**Calculated band gaps for crystals of three elements**

This table collects calculated band gaps for 17 crystals of three elements. The method throughout is MS2, and the program is VASP 6.6.1. All structures were first relaxed with HSE06. Only then were the listed properties calculated, with a different method. Unlike the other columns, the mean atomic mass was not calculated but simply taken from the formula.

```
crystal    structure  mean atomic mass (u)  band gap (eV)
Si3Sn3N8          C2                    39          1.620
AlBiO3            Cm                    57          2.239
CaTiO3        I4/mcm                    27          2.701
W3MoO12         I4mm                    52          0.499
BaCu2O2     I4_1/amd                    59          1.462
Sc2AlN3       I4/mmm                    26          0.591
InBiO3            Cm                    74          2.633
SrSnO3          Imma                    51          2.304
ScTaO4          P2/c                    48          4.390
Bi2TeO2       I4/mmm                   116          0.000
Sc2InN3       I4/mmm                    41          0.800
SbNO      I2_12_12_1                    51          1.676
GaBiO3            Cm                    65          2.374
Bi2SO2          Pnnm                    96          0.938
GaCuS2         I-42d                    49          1.105
Ag2WO4        spinel                    66          1.701
Ag2MoO4       spinel                    54          2.034
```

For these crystals the mean atomic mass and the band gap appear unrelated, at least in any way that is clear from the table. A simple case is the series AlBiO3 2.239 eV, GaBiO3 2.374 eV, InBiO3 2.633 eV: one element steps down its group, and with every step the band gap rises. The largest band gap in the table belongs to ScTaO4 (4.390 eV). The smallest band gap belongs to Bi2TeO2 (0.000 eV).